### Calculated mean nearest-neighbour distance and band gap for crystals of space group R-3m

GPAW was used to calculate the mean nearest-neighbour distance and band gap of 11 crystals of space group R-3m with RPBE, and the results were entered in the table.

| crystal | mean nearest-neighbour distance (Å) | band gap (eV) |
|---|---|---|
| NaBiF4 | 2.39 | 4.489 |
| NaSbF4 | 2.33 | 3.717 |
| ScInN2 | 2.30 | 1.872 |
| YTlS2 | 2.92 | 1.608 |
| YInN2 | 2.41 | 1.398 |
| SiGe | 2.44 | 0.385 |
| Sb | 2.96 | 0.000 |
| IrMo | 2.77 | 0.000 |
| NbMo | 2.76 | 0.000 |
| LaTaP2I2 | 2.78 | 0.000 |
| Li3Al2 | 2.76 | 0.000 |

The table showed a tendency for crystals of larger band gap to have a smaller mean nearest-neighbour distance. Not every crystal followed this tendency. YTlS2, with a band gap of 1.608 eV, had a larger band gap than NbMo (0.000 eV), yet its mean nearest-neighbour distance of 2.92 Å was larger than the 2.76 Å of NbMo.